Crystals that contain silicon and their calculated minimum direct gaps

Using VASP 6.6.1 with r2SCAN+rVV10, the minimum direct gaps were calculated for 7 crystals that contain silicon, and the results are collected below. The geometries were not optimised in these runs but taken from relaxations performed with r2SCAN. The mean atomic mass requires no calculation beyond the formula and is given for reference.

```
crystal               minimum direct gap (eV)  mean atomic mass (u)
HfSi2N4 (Imma)                           1.13                    42
SiGe (P6_3mc)                            0.62                    50
CdSiAsP (I2_12_12_1)                     1.46                    62
Zr2HfSiO8 (Amm2)                         4.17                    43
Ca2SiO4 (I4/mmm)                         5.67                    25
SnSiO4 (R-3m)                            3.51                    35
Ca2SiO4 (P-3m1)                          4.86                    25
```

The table shows minimum direct gap and mean atomic mass moving in opposite directions: where the minimum direct gap is larger, the mean atomic mass is mostly lower. The tendency does not hold for CdSiAsP compared with HfSi2N4. Although the minimum direct gap of CdSiAsP is larger, 1.46 eV as opposed to 1.13 eV, its mean atomic mass of 62 u is higher than the 42 u of HfSi2N4.

The 4 crystals that contain oxygen have a mean minimum direct gap of 4.55 eV, compared with 1.07 eV for the rest. The largest minimum direct gap in the table belongs to Ca2SiO4 (I4/mmm) (5.67 eV). The smallest belongs to SiGe (0.62 eV).